Covered here: 6 sheets that contain hafnium, each with its work function and electron affinity as calculated by PBEsol in GPAW 26.7.0.

| crystal | work function (eV) | electron affinity (eV) |
|---|---|---|
| HfTeSe | 4.843 | 4.7 |
| Hf2TeSe3 | 4.971 | 5.0 |
| ZrHf2Se6 | 5.188 | 5.1 |
| ZrHfTiSe6 | 5.274 | 5.3 |
| Zr2Hf2TeSe3S4 | 5.129 | 5.3 |
| HfTiSe2S2 | 5.506 | 5.8 |

In general, a larger work function goes with a larger electron affinity in this table. For ZrHf2Se6 (work function 5.188 eV, electron affinity 5.1 eV) and Zr2Hf2TeSe3S4 (work function 5.129 eV, electron affinity 5.3 eV), the tendency fails: the larger work function belongs to ZrHf2Se6, yet its electron affinity is smaller. Crystals that contain tellurium, 3 in all, reach a mean electron affinity of 5.0 eV. The remaining ones come to 5.4 eV. HfTiSe2S2 has the largest electron affinity in the table, at 5.8 eV, and HfTeSe the smallest, at 4.7 eV.